Listed here are the mean nearest-neighbour distance and band gap of 14 films that contain fluorine. All values were obtained from PBEsol calculations run in VASP.

<table>
<tr><th>crystal</th><th>crystal structure</th><th>film</th><th>mean nearest-neighbour distance (Å)</th><th>band gap (eV)</th></tr>
<tr><td>CaF2(111)</td><td>fluorite</td><td>15.6 Å</td><td>2.344</td><td>6.84</td></tr>
<tr><td>Li2ZrF6(10-10)</td><td>P-31m</td><td>17.2 Å</td><td>1.981</td><td>6.77</td></tr>
<tr><td>SrF2(111)</td><td>fluorite</td><td>10.0 Å</td><td>2.482</td><td>6.45</td></tr>
<tr><td>RbF(001)</td><td>rock salt</td><td>16.8 Å</td><td>2.780</td><td>5.03</td></tr>
<tr><td>LiInF4(010)</td><td>Pbcn</td><td>5.9 Å</td><td>1.919</td><td>4.64</td></tr>
<tr><td>ZnF2(001)</td><td>–</td><td>8 Å, Zn at the surface</td><td>1.942</td><td>3.44</td></tr>
<tr><td>Zr3Si3Br2N6F4(010)</td><td>–</td><td>7 Å, Br at the surface</td><td>1.817</td><td>2.76</td></tr>
<tr><td>BaCdSbF(100)</td><td>P4/nmm</td><td>6.8 Å</td><td>2.672</td><td>0.38</td></tr>
<tr><td>BaAgF6(11-20)</td><td>R-3m</td><td>11.3 Å</td><td>2.076</td><td>0.00</td></tr>
<tr><td>ZnCdNF(11-20)</td><td>P3m1</td><td>10.2 Å</td><td>2.045</td><td>0.00</td></tr>
<tr><td>CuF2(010)</td><td>P2_1/c</td><td>9.3 Å</td><td>1.913</td><td>0.00</td></tr>
<tr><td>TiOF(0001)</td><td>R-3m</td><td>5.8 Å</td><td>2.083</td><td>0.00</td></tr>
<tr><td>Li2AgF6(100)</td><td>P4_2/mnm</td><td>7.1 Å</td><td>1.890</td><td>0.00</td></tr>
<tr><td>Ag2F(11-20)</td><td>CdI2 type</td><td>7.4 Å</td><td>2.412</td><td>0.00</td></tr>
</table>

Similar mean nearest-neighbour distance does not mean similar band gap here: LiInF4(010) and CuF2(010) are at 1.919 Å and 1.913 Å in mean nearest-neighbour distance, but at 4.64 eV and 0.00 eV in band gap. When mean nearest-neighbour distance is compared with band gap, no clear pattern is found for these crystals. A mean band gap of 0.00 eV is obtained for the 3 crystals that contain silver, compared with 3.30 eV for the others.